For 12 crystals that contain barium, the band gaps given here were computed at the PW91 level using FLEUR MaX-R8.1. Before these calculations, all structures were relaxed with LDA. Of the quantities listed, the mean atomic mass is the one determined by the formula and not by the calculations.

```
crystal,structure,mean atomic mass (u),band gap (eV)
Ba2AgAuBi2,P-6m2,166.24,0.000
BaNbSO2,P4/mmm,58.86,0.000
BaSi6,Cmcm,43.69,0.000
BaAuTeF,P4/nmm,120.22,0.656
BaCuTeF,P4/nmm,86.87,0.850
BaAgTeF,P4/nmm,97.95,1.772
BaCaTi2O6,P4/mmm,36.91,1.923
Ba2TiSnO6,P4/mmm,53.72,1.968
Ba2I2O,Ibam,108.89,2.786
Ba2Br2O,Ibam,90.09,3.085
Ba2Cl2O,Ibam,72.31,3.240
BaCaHf2O6,P4/mmm,63.04,3.757
```

No clear relation between the band gap and the mean atomic mass is apparent in this table. Replacing one element by the next one down its group does not change the band gap in a single direction: BaCuTeF 0.850 eV, BaAgTeF 1.772 eV, BaAuTeF 0.656 eV.